# Table of density, minimum direct gap and volume per atom for crystals that contain aluminium

Here we list density, minimum direct gap and volume per atom for 12 crystals that contain aluminium. The calculations used r2SCAN+rVV10 and were run in VASP. The column for mean atomic mass is taken from the formula. No calculation was needed for it.

| crystal | structure | mean atomic mass (u) | density (g/cm³) | minimum direct gap (eV) | volume per atom (Å³) |
|---|---|---|---|---|---|
| AlClO | Pmmn | 26.14 | 2.97 | 6.94 | 14.6 |
| AlN | rock salt | 20.49 | 4.16 | 6.65 | 8.2 |
| BaAl2B2O7 | R32 | 27.08 | 3.04 | 5.16 | 14.8 |
| K2Al2Sb2O7 | P-3m1 | 37.51 | 3.71 | 3.94 | 16.8 |
| AlGaO3 | R-3c | 28.94 | 5.26 | 3.74 | 9.1 |
| Al2TeSe | P3m1 | 65.13 | 3.85 | 1.84 | 28.1 |
| AlBAs2 | P-6m2 | 46.91 | 3.27 | 1.01 | 23.9 |
| Al2SbAs | R3m | 62.66 | 4.01 | 0.89 | 25.9 |
| Al2SbP | R3m | 51.67 | 3.49 | 0.83 | 24.6 |
| AlIn2Sb3 | P3m1 | 103.65 | 5.24 | 0.60 | 32.9 |
| GaAlSb2 | P3m1 | 85.06 | 4.88 | 0.51 | 28.9 |
| Al2GaSbAs2 | P3m1 | 65.88 | 4.41 | 0.28 | 24.8 |

The largest volume per atom belongs to AlIn2Sb3 (32.9 Å³). The smallest volume per atom belongs to AlN (8.2 Å³). The table shows a trend. Where the mean atomic mass is higher, the volume per atom is mostly larger. One exception is AlGaO3. It has a higher mean atomic mass than AlClO (28.94 u against 26.14 u), but its volume per atom is smaller (9.1 Å³ against 14.6 Å³). 4 crystals in the table contain oxygen. Their mean volume per atom is 13.8 Å³, against 24.7 Å³ for the rest.